Calculated minimum direct gaps of crystals of space group I-4m2 that contain selenium

The values below are calculated with HSE06@PBE in GPAW 26.7.0 and cover the minimum direct gaps of 8 crystals of space group I-4m2 that contain selenium. Before these calculations, the crystal structures are relaxed with PBE. The mean atomic mass is fixed by the formula and needs no calculation.

```
crystal     minimum direct gap (eV)  mean atomic mass (u)
ZrHfSe4                        1.23                 97.60
ZnCd2Se3                       1.45                 87.85
Zn2HgTe2Se                     0.83                110.92
MgZn2SeS2                      2.94                 49.69
Mg2HgTe2Se                     1.44                 97.23
Cd3Se2S                        1.42                 87.87
Mg3Se2S                        3.61                 43.82
MgCd2Se3                       1.88                 81.01
```

The minimum direct gap mostly decreases as the mean atomic mass increases: a higher mean atomic mass usually comes with a smaller minimum direct gap. The tendency does not hold for Mg2HgTe2Se and Cd3Se2S. With a mean atomic mass of 97.23 u, Mg2HgTe2Se exceeds Cd3Se2S (87.87 u) in this respect, but its minimum direct gap of 1.44 eV is larger than that of Cd3Se2S, which is 1.42 eV.